So far I have finished 9 crystals of 5 elements. The table shows their transverse speed of sound, Poisson's ratio and Young's modulus, all calculated with MACE-MPA-0 in MACE 0.3.16.

| crystal | structure | transverse speed of sound (km/s) | Poisson's ratio | Young's modulus (GPa) |
|---|---|---|---|---|
| Sc3Al3Ga5BN12 | P31m | 3.5 | 0.34 | 148 |
| Mg3Zn3Al3GaO12 | Cm | 3.5 | 0.35 | 137 |
| TaNbWAsP2 | Cm | 3.4 | 0.28 | 316 |
| KLaTiRuO6 | P4mm | 3.4 | 0.33 | 173 |
| ScGa2In3Cu6O12 | P-31m | 2.7 | 0.35 | 117 |
| ZrHfTiNbO8 | Pm | 2.6 | 0.35 | 124 |
| Al2Ga4SbPN4 | Cm | 2.5 | 0.30 | 76 |
| ZrSiGeSnO8 | P1 | 2.0 | 0.16 | 27 |
| MgZnCd2Te2Se2 | P1 | 1.8 | 0.33 | 42 |

The Young's modulus ranges from 27 GPa for ZrSiGeSnO8 to 316 GPa for TaNbWAsP2. Broadly, a crystal with a higher transverse speed of sound also has a higher Young's modulus in these results.

The trend does not hold for Sc3Al3Ga5BN12 and TaNbWAsP2. Although the transverse speed of sound of Sc3Al3Ga5BN12 is higher (3.5 km/s compared with 3.4 km/s), its Young's modulus of 148 GPa is lower than the 316 GPa of TaNbWAsP2. I see a further case with Mg3Zn3Al3GaO12 and KLaTiRuO6: Mg3Zn3Al3GaO12 has the higher transverse speed of sound (3.5 km/s, compared with 3.4 km/s for KLaTiRuO6), but its Young's modulus is lower, at 137 GPa against 173 GPa.